This table brings together 6 sheets that contain iodine and their ionisation energy and band gap. The numbers come from LDA calculations run in CP2K. The crystal structures had been relaxed beforehand with PBE+D3(BJ).

```
crystal          form  ionisation energy (eV)  band gap (eV)
NiI2     single layer                     5.3            0.1
CrI3     single layer                     5.9            1.1
MgCdI4   single layer                     6.6            2.2
PbI2     single layer                     6.6            2.4
NaGeI3       2 layers                     6.2            2.5
CaMg2I6      2 layers                     6.8            3.5
```

No crystal here goes above the ionisation energy of CaMg2I6, which is 6.8 eV, or below that of NiI2, which is 5.3 eV. As a rule of thumb, the ionisation energy tends to be higher where the band gap is larger. There are exceptions. Not every crystal fits, though. NaGeI3 has a larger band gap than MgCdI4 (2.5 eV against 2.2 eV), yet a lower ionisation energy (6.2 eV against 6.6 eV).